**Fermi velocity and density of states near the Fermi level of crystals that contain platinum**

For 6 crystals that contain platinum, we calculated the Fermi velocity and density of states near the Fermi level with PBEsol+SOC, running FLEUR MaX-R8.1. Here is what came out. The crystal structures were relaxed beforehand with PBE. The mean atomic mass in the table follows from the formula alone, so no calculation was needed for it.

| crystal | structure | mean atomic mass (u) | mean Fermi velocity (×10⁵ m/s) | DOS within 0.2 eV of the Fermi level (states/eV per atom) |
|---|---|---|---|---|
| PtSn2 | fluorite | 144.2 | 8.2 | 0.37 |
| CuPtSn2 | P-3m1 | 124.0 | 8.5 | 0.40 |
| AgPtSn2 | P-3m1 | 135.1 | 8.1 | 0.41 |
| PdPtSn2 | P-3m1 | 134.7 | 8.3 | 0.44 |
| NiPtSn2 | P-3m1 | 122.8 | 7.8 | 0.46 |
| AuPtSn2 | P-3m1 | 157.4 | 6.9 | 0.49 |

Where the density of states near the Fermi level is higher, the Fermi velocity is usually lower. A case that breaks the pattern is CuPtSn2 next to PtSn2. Its density of states near the Fermi level is higher, 0.40 states/eV per atom compared with 0.37 states/eV per atom, and still its Fermi velocity is higher, 8.5 ×10⁵ m/s compared with 8.2 ×10⁵ m/s. The density of states near the Fermi level grows steadily along CuPtSn2 0.40 states/eV per atom, AgPtSn2 0.41 states/eV per atom, AuPtSn2 0.49 states/eV per atom, where only one element moves down its group. None of the other crystals reaches the density of states near the Fermi level of AuPtSn2, which is 0.49 states/eV per atom, and none goes below that of PtSn2, which is 0.37 states/eV per atom.